Below are band gap and lattice parameter a for 6 crystals of space group P6_3mc that contain selenium. Every value is a calculated result. The calculations used vdW-DF-C09 and were run in SIESTA.

```
crystal  band gap (eV)  a (Å)
Al2TeSe          0.864  3.929
GaSe             0.736  3.792
MoSeS            0.681  3.221
Ga2TeSe          0.348  3.953
TaSeS            0.000  3.372
SnTeSe           0.000  4.024
```

The lattice parameter a ranges from 3.221 Å for MoSeS to 4.024 Å for SnTeSe. In this table, the lattice parameter a and the band gap show no clear relation.